Computed outward shift of the neighbours and maximum atomic spin moment for a set of chlorine vacancies

This table collects the outward shift of the neighbours and maximum atomic spin moment of 6 chlorine vacancies. The values come from PBE+D3(BJ) calculations carried out in the unnamed code.

| crystal | crystal structure | defect | mean outward shift of neighbours (Å) | max. spin moment of an atom (μB) |
|---|---|---|---|---|
| ScCl3 | R-3 | Cl vacancy, +1.5% biaxial strain in the (0001) plane, cell of 31 atoms | 0.422 | 0.14 |
| Nb2Br5Cl3 | Cm | Cl vacancy (site 2 of 3), cell of 29 atoms | 0.303 | 0.12 |
| AlCl3 | C2/m | Cl vacancy (site 2 of 2), +2.4% biaxial strain in the (001) plane, cell of 31 atoms | -0.003 | 0.09 |
| CdCl2 | R-3m | Cl vacancy, cell of 47 atoms | -0.138 | 0.06 |
| ZrPCl | P3m1 | Cl vacancy, +2.4% biaxial strain in the (0001) plane, cell of 26 atoms | 0.141 | 0.06 |
| MgCl2 | CdI2 type | Cl vacancy, cell of 26 atoms | -0.042 | 0.04 |

Where the outward shift of the neighbours is larger, the maximum atomic spin moment is mostly larger too. The trend does not hold for the Cl vacancy in ZrPCl against the Cl vacancy in AlCl3. Although the Cl vacancy in ZrPCl has a larger outward shift of the neighbours, 0.141 Å compared with -0.003 Å, its maximum atomic spin moment of 0.06 μB is smaller than the 0.09 μB of the Cl vacancy in AlCl3. The outward shift of the neighbours ranges from -0.138 Å for the Cl vacancy in CdCl2 to 0.422 Å for the Cl vacancy in ScCl3.